# Table of band gap and ionisation energy for films that contain chlorine

So far I have finished 6 films that contain chlorine. The table shows their band gap and ionisation energy, all calculated with rSCAN in VASP. For the structures I used geometries previously relaxed with r2SCAN.

```
crystal       crystal structure    film  band gap (eV)  ionisation energy (eV)
KCl(110)              rock salt   8.8 Å           5.08                    6.15
InCl(001)                  Cmcm  13.4 Å           1.95                    5.21
YTeCl(11-20)             P6_3mc   8.5 Å           2.13                    5.60
SrCaPCl(110)             P4/mmm  15.2 Å           0.92                    3.49
CaCl2(001)                 Pnnm   8.2 Å           5.81                    7.52
CdCl2(001)                 Pnnm   9.7 Å           3.03                    7.72
```

On the whole, a higher ionisation energy is mostly found in the crystals whose band gap is larger. I note an exception in KCl(110) compared with CdCl2(001): its band gap is larger (5.08 eV versus 3.03 eV), while its ionisation energy is lower (6.15 eV versus 7.72 eV). CdCl2(001) comes out with the highest ionisation energy in the table, 7.72 eV, while the lowest ionisation energy, 3.49 eV, belongs to SrCaPCl(110).